# Crystals that contain silicon and their effective electron mass, effective hole mass and volume per atom

Here are 10 crystals that contain silicon. The columns show effective electron mass, effective hole mass and volume per atom. These are calculated values. The method is r2SCAN+D3(BJ), and the program is the unnamed code.

| crystal | structure | electron mass (mₑ) | hole mass (mₑ) | volume per atom (Å³) |
|---|---|---|---|---|
| Si3SnO8 | Immm | 0.368 | 1.340 | 8.79 |
| Zr2SiGeO8 | I-4 | 2.375 | 1.546 | 10.10 |
| Th2SiGeO8 | I-4m2 | 0.744 | 1.414 | 13.85 |
| MgCu2SiS4 | I-42m | 0.305 | 0.745 | 18.27 |
| Si2SeS3 | P-3m1 | 0.385 | 0.507 | 19.00 |
| SiSe2 | CdI2 type | 0.319 | 0.369 | 21.50 |
| ScSiSe3 | R-3 | 0.899 | 2.196 | 24.18 |
| SiS2 | Ibam | 0.869 | 1.554 | 24.27 |
| SiGeS4 | Pccm | 0.845 | 1.760 | 25.08 |
| YSiTe3 | P-31m | 0.442 | 0.411 | 33.21 |

- Among these crystals, ScSiSe3 has the largest effective hole mass. SiSe2 has the smallest one.
- Compare the effective hole mass with the effective electron mass. Crystals with a larger effective hole mass mostly have a larger effective electron mass too. This is a tendency, not a rule.
- Not every pair fits. Si3SnO8 has the larger effective hole mass, 1.340 mₑ compared with 0.411 mₑ for YSiTe3. Its effective electron mass, 0.368 mₑ, is smaller than the 0.442 mₑ of YSiTe3.
- The same kind of exception appears with SiGeS4 and Zr2SiGeO8. SiGeS4 has the larger effective hole mass of the two. It has 1.760 mₑ, and Zr2SiGeO8 has 1.546 mₑ. The effective electron mass of SiGeS4 is nonetheless smaller. SiGeS4 has 0.845 mₑ, and Zr2SiGeO8 has 2.375 mₑ.
- The effective hole mass of Zr2SiGeO8 is 1.546 mₑ. The effective hole mass of SiS2 is 1.554 mₑ, nearly the same. The effective electron mass is 2.375 mₑ for Zr2SiGeO8 and 0.869 mₑ for SiS2.

A calculated result says nothing about synthesis. Some of these crystals have only been predicted.